Calculated values of minimum direct gap and effective electron mass follow for 10 crystals that contain gallium. Method: AM05. Program: VASP 6.6.1. Crystal structures were relaxed with PBEsol before these calculations. The column of mean atomic mass needs no calculation, only the formula. Some of these crystals exist only on paper. Calculations of this sort do not show whether they can all be made.

| crystal | minimum direct gap (eV) | mean atomic mass (u) | electron mass (mₑ) |
|---|---|---|---|
| Ga4InAs2P3 (R3m) | 0.82 | 64 | 0.071 |
| Ga3In2P5 (R3m) | 0.85 | 59 | 0.122 |
| Y3Ga2InN6 (P3m1) | 1.03 | 50 | 0.203 |
| YAlGa2P4 (Pm) | 1.14 | 47 | 0.124 |
| LiGaS2 (Pmn2_1) | 1.59 | 35 | 0.321 |
| ScAl2GaN4 (P3m1) | 2.97 | 28 | 0.921 |
| Al2GaN3 (P6_3mc) | 3.24 | 28 | 0.265 |
| Al2GaBN4 (P3m1) | 3.30 | 24 | 0.387 |
| ScAl2GaO6 (R3) | 4.84 | 26 | 0.462 |
| Al2GaF9 (P4/mmm) | 5.88 | 25 | 0.668 |

The tendency is for the minimum direct gap to be larger in crystals whose effective electron mass is larger. ScAl2GaN4 and Al2GaBN4 are an exception. The effective electron mass of ScAl2GaN4, 0.921 mₑ, exceeds that of Al2GaBN4, 0.387 mₑ, yet the minimum direct gap of ScAl2GaN4 is smaller: 2.97 eV against 3.30 eV.